## Calculated minimum optical phonon frequency, mean nearest-neighbour distance and maximum zone-centre phonon frequency without LO shift for crystals of two elements

Using LAMMPS with rigid-ion Morse, we computed the minimum optical phonon frequency, mean nearest-neighbour distance and maximum zone-centre phonon frequency without LO shift of 10 crystals of two elements. The table summarizes the results. The mean atomic mass column is taken from the formulas rather than computed.

| crystal | min. optical phonon at Γ (cm⁻¹) | mean nearest-neighbour distance (Å) | max. phonon at Γ, no LO shift (cm⁻¹) | mean atomic mass (u) |
|---|---|---|---|---|
| SnO2 (I4_1/amd) | 173 | 2.029 | 772.51 | 50.2 |
| SnO2 (P4_2/nmc) | 77 | 1.989 | 763.45 | 50.2 |
| MgO (P6_3/mmc) | 259 | 2.024 | 615.69 | 20.2 |
| Cu2O (Pn-3m) | −32 | 1.849 | 705.98 | 47.7 |
| TiO2 (P6_222) | 26 | 1.781 | 951.32 | 26.6 |
| GeO2 (I4_1/amd) | 240 | 1.855 | 851.33 | 34.9 |
| MgO (R3m) | 85 | 1.987 | 689.03 | 20.2 |
| SiO2 (P6_422) | −76 | 1.601 | 1076.87 | 20.0 |
| TiO2 (P3_121) | 24 | 1.780 | 951.70 | 26.6 |
| TiO2 (C222_1) | 21 | 1.783 | 983.70 | 26.6 |

In this set, the minimum optical phonon frequency is highest for MgO (P6_3/mmc) (259 cm⁻¹) and lowest for SiO2 (−76 cm⁻¹). Looking across the table, minimum optical phonon frequency and mean nearest-neighbour distance mostly move together, a higher minimum optical phonon frequency usually meaning a larger mean nearest-neighbour distance. Despite a minimum optical phonon frequency of 26 cm⁻¹, higher than the −32 cm⁻¹ of Cu2O, TiO2 (P6_222) has a mean nearest-neighbour distance of 1.781 Å, which is smaller than the 1.849 Å of Cu2O. Likewise, the mean nearest-neighbour distance of GeO2 is smaller than that of SnO2 (P4_2/nmc) (1.855 Å against 1.989 Å), even though GeO2 has the higher minimum optical phonon frequency, 240 cm⁻¹ compared with 77 cm⁻¹. Negative entries in the phonon table stand for imaginary frequencies, so the structure is not stable in this form.